The table lists 7 films that contain indium together with their band gap, ionisation energy, mean nearest-neighbour distance and electron affinity, as calculated with LDA in the unnamed code.

```
crystal         crystal structure    film  band gap (eV)  ionisation energy (eV)  mean nearest-neighbour distance (Å)  electron affinity (eV)
Al2GaInN4(100)                I-4   9.0 Å            0.4                    5.00                                 1.85                   4.580
ScInO3(0001)                  R-3  14.2 Å            3.0                    6.52                                 2.04                   3.515
AlInP2(11-20)                 R3m   9.9 Å            0.9                    5.59                                 2.39                   4.653
In2S3(11-20)                  R-3   9.7 Å            1.1                    6.70                                 2.45                   5.562
InP(10-10)               wurtzite   3.6 Å            1.7                    5.45                                 2.46                   3.753
InSb(110)             zinc blende  13.7 Å            0.5                    4.68                                 2.78                   4.184
GaIn3Te4(100)               I-42m   8.2 Å            0.4                    5.09                                 2.81                   4.727
```

Where the ionisation energy is higher, the band gap is usually larger too. The trend does not hold for GaIn3Te4(100) compared with InSb(110). With 5.09 eV against 4.68 eV, GaIn3Te4(100) has the higher ionisation energy, but its band gap of 0.4 eV is smaller than that of InSb(110), which is 0.5 eV.